Calculated values of mean nearest-neighbour distance and bulk modulus are tabulated for 9 elemental crystals. The method is vdW-DF-cx and the program VASP 6.6.1.

| crystal | structure | mean nearest-neighbour distance (Å) | bulk modulus (GPa) |
|---|---|---|---|
| Se | P3_121 | 2.462 | 31.5 |
| Ge | diamond | 2.484 | 63.7 |
| Rh | fcc | 2.676 | 293.0 |
| Pd | fcc | 2.745 | 201.3 |
| Pt | fcc | 2.779 | 283.1 |
| Ta | bcc | 2.847 | 209.8 |
| Al | fcc | 2.849 | 80.2 |
| Nb | bcc | 2.850 | 180.2 |
| Te | P3_121 | 2.924 | 36.8 |

The largest mean nearest-neighbour distance belongs to Te (2.924 Å) and the smallest to Se (2.462 Å). The bulk modulus does not follow the mean nearest-neighbour distance in any evident way in these data.